This table brings together 19 crystals that contain oxygen and their net spin moment per atom and degree of spin polarisation near the Fermi level. The numbers come from PBE calculations run in GPAW 26.7.0.

| crystal | structure | net moment per atom (μB) | degree of spin polarisation (%) |
|---|---|---|---|
| Sr2ZrFeO6 | Fm-3m | 0.20 | 100.0 |
| SrCaZrFeO6 | F-43m | 0.20 | 100.0 |
| Y2MnCrO6 | P-6m2 | 0.70 | 100.0 |
| Ce2TeO2 | I4/mmm | 0.40 | 99.8 |
| ZnCuSn2O6 | R3 | 0.10 | 99.6 |
| Ca2TiCrO6 | P4/mmm | 0.20 | 99.6 |
| La2RuBiO6 | R3 | 0.10 | 98.8 |
| CoGe2TeO6 | Fm-3m | 0.30 | 98.7 |
| Sc2AlRuO6 | R3 | 0.10 | 98.2 |
| TaVO4 | Cmmm | 0.33 | 95.9 |
| Ti2AlRuO6 | R3 | 0.10 | 93.7 |
| Ca2CrO4 | I4/mmm | 0.28 | 92.7 |
| Sr2RuSnO6 | P4/mmm | 0.20 | 63.6 |
| SrCaRu2O6 | Imm2 | 0.39 | 57.7 |
| BaCaRu2O6 | Imm2 | 0.39 | 57.5 |
| Sr2NbVO6 | P4/mmm | 0.18 | 52.2 |
| NbRuO4 | Cmmm | 0.17 | 45.5 |
| Cu2HgSnO4 | I-42m | 0.02 | 20.3 |
| Sr2MnPtO6 | P4/mmm | 0.31 | 18.7 |

Sorting by degree of spin polarisation near the Fermi level leaves the net spin moment per atom scattered without a clear pattern. With degree of spin polarisation near the Fermi level values of 99.8 % and 99.6 %, Ce2TeO2 and ZnCuSn2O6 are hard to tell apart, but their net spin moment per atom of 0.40 μB and 0.10 μB sets them clearly apart. The mean net spin moment per atom is 0.39 μB among the 3 crystals that contain chromium, compared with 0.22 μB among the rest.